Calculated density and formation energy of crystals of space group P-43m

All of the numbers in the following table come from calculations with SevenNet-l3i5, run in SevenNet. They give the density and formation energy of 13 crystals of space group P-43m.

```
crystal      density (g/cm³)  formation energy (eV/atom)
CdPtPb                11.477                       -0.21
Hf4H7O                10.703                       -0.73
MnCoS                  6.199                       -0.02
ScIn3N4                5.896                       -0.36
Ge7Sn                  5.199                        0.01
Ga4Sb3P                5.184                       -0.16
In4P3N                 5.098                       -0.06
Ga4As3P                4.845                       -0.37
SiGe7                  4.783                        0.00
Ga4P3N                 4.416                       -0.24
Ca4Mg3Ge4Pb            3.794                       -0.46
B4P3N                  3.063                       -0.30
Al4P3N                 2.519                       -0.67
```

Knowing the density of a crystal in this table does not tell us much about its formation energy, since the two show no clear relation here. Of all the crystals listed, Ge7Sn has the highest formation energy (0.01 eV/atom) and Hf4H7O the lowest (-0.73 eV/atom). Ga4As3P and SiGe7 are close in density, at 4.845 g/cm³ and 4.783 g/cm³, but they differ clearly in formation energy, which is -0.37 eV/atom for Ga4As3P and 0.00 eV/atom for SiGe7.